## Comparing minimum direct gap and electron affinity across sheets that contain oxygen

All values in the table are calculated results: the minimum direct gap and electron affinity of 6 sheets that contain oxygen, obtained with PBE+rVV10L in VASP 6.6.1. The geometries were relaxed first, using PBE+D3(BJ), and then kept fixed for these calculations.

| crystal | form | minimum direct gap (eV) | electron affinity (eV) |
|---|---|---|---|
| MgH2O2 | 5 layers | 3.327 | 1.12 |
| NaBH4O4 | 2 layers | 4.586 | 1.24 |
| SnO2 | 3 layers | 2.258 | 6.22 |
| PbO | single layer | 2.803 | 2.13 |
| SbBrO | single layer | 2.726 | 4.99 |
| SnO | 2 layers | 2.096 | 3.57 |

When we compare the minimum direct gap with the electron affinity, we see that a larger minimum direct gap usually comes with a smaller electron affinity. This does not hold for NaBH4O4 and MgH2O2, though: the minimum direct gap of NaBH4O4 is larger (4.586 eV compared with 3.327 eV), yet its electron affinity is larger than that of MgH2O2 (1.24 eV compared with 1.12 eV). Of all the crystals in the table, SnO2 has the largest electron affinity (6.22 eV) and MgH2O2 the smallest (1.12 eV).